The following table holds calculated values. It gives the minimum direct gap, density and mean nearest-neighbour distance for 14 crystals of three elements. The calculations used r2SCAN in the unnamed code. Mean atomic mass comes directly from the formula. The calculations do not produce it.

| crystal | minimum direct gap (eV) | density (g/cm³) | mean nearest-neighbour distance (Å) | mean atomic mass (u) |
|---|---|---|---|---|
| BaZrTe3 (Pnma) | 0.191 | 5.9 | 3.015 | 122.3 |
| YPtSb (half-Heusler) | 0.457 | 9.4 | 2.851 | 135.2 |
| BaPI (Cc) | 0.621 | 4.4 | 2.849 | 98.4 |
| Al6SbP5 (P3m1) | 0.815 | 2.8 | 2.397 | 36.5 |
| Ga2SiS (I-42d) | 1.866 | 3.9 | 2.392 | 49.9 |
| ZnIn2F4 (I4/mmm) | 2.942 | 5.2 | 2.254 | 53.0 |
| SrHfO3 (R-3c) | 4.723 | 7.6 | 2.170 | 62.8 |
| HfTiO4 (P4/mmm) | 1.764 | 8.0 | 2.122 | 48.4 |
| Sr2TiO4 (I4/mmm) | 2.591 | 5.0 | 2.109 | 41.0 |
| LuNbO4 (C2/m) | 4.042 | 6.2 | 1.960 | 55.3 |
| AlGa5N6 (P31m) | 2.753 | 5.7 | 1.921 | 38.3 |
| LiTaO3 (Amm2) | 4.197 | 6.4 | 1.896 | 47.2 |
| Ta3VO10 (Amm2) | 2.404 | 5.5 | 1.813 | 53.8 |
| Al5B3N8 (Pm) | 4.534 | 3.3 | 1.688 | 17.5 |

The table shows a tendency. The mean nearest-neighbour distance mostly falls as the minimum direct gap grows. SrHfO3 and Ta3VO10 go against this tendency. The minimum direct gap of SrHfO3 is larger, at 4.723 eV against 2.404 eV. Yet its mean nearest-neighbour distance is larger, at 2.170 Å against 1.813 Å. SrHfO3 has the largest minimum direct gap in the table, at 4.723 eV. BaZrTe3 has the smallest, at 0.191 eV.